# Maximum atomic spin moment and gap between filled and empty levels across point defects in crystals that contain silicon

Maximum atomic spin moment and gap between filled and empty levels, calculated with vdW-DF2 in SIESTA 5.4.2, for 6 point defects in crystals that contain silicon. Values are below. Relaxation was done separately, with PBEsol.

```json
[
  {"crystal": "Si2GeO6", "crystal structure": "C2", "defect": "Al-doped, cell of 36 atoms", "max. spin moment of an atom (μB)": 0.200, "gap between filled and empty levels (eV)": 0.019},
  {"crystal": "Zn4SiGeO8", "crystal structure": "I-4", "defect": "Zn vacancy, cell of 27 atoms", "max. spin moment of an atom (μB)": 0.285, "gap between filled and empty levels (eV)": 0.000},
  {"crystal": "Mg2SiGeO6", "crystal structure": "R3", "defect": "Ge vacancy, cell of 39 atoms", "max. spin moment of an atom (μB)": 0.578, "gap between filled and empty levels (eV)": 0.000},
  {"crystal": "Si3H", "crystal structure": "–", "defect": "H vacancy, sheet, cell of 31 atoms", "max. spin moment of an atom (μB)": 0.653, "gap between filled and empty levels (eV)": 0.544},
  {"crystal": "SiGeN2O", "crystal structure": "Cm", "defect": "P-doped, cell of 30 atoms", "max. spin moment of an atom (μB)": 0.676, "gap between filled and empty levels (eV)": 1.107},
  {"crystal": "ZnSiO3", "crystal structure": "C2/m", "defect": "O interstitial, cell of 31 atoms", "max. spin moment of an atom (μB)": 1.248, "gap between filled and empty levels (eV)": 0.621}
]
```

Where the gap between filled and empty levels is larger, the maximum atomic spin moment is mostly larger as well. Al-doped Si2GeO6 and the Ge vacancy in Mg2SiGeO6 go against this. Gap between filled and empty levels: 0.019 eV for Al-doped Si2GeO6, 0.000 eV for the Ge vacancy in Mg2SiGeO6. Maximum atomic spin moment: 0.200 μB for Al-doped Si2GeO6, 0.578 μB for the Ge vacancy in Mg2SiGeO6. So Al-doped Si2GeO6 has the larger gap between filled and empty levels but the smaller maximum atomic spin moment. Maximum atomic spin moment runs from 0.200 μB for Al-doped Si2GeO6 up to 1.248 μB for the O interstitial in ZnSiO3.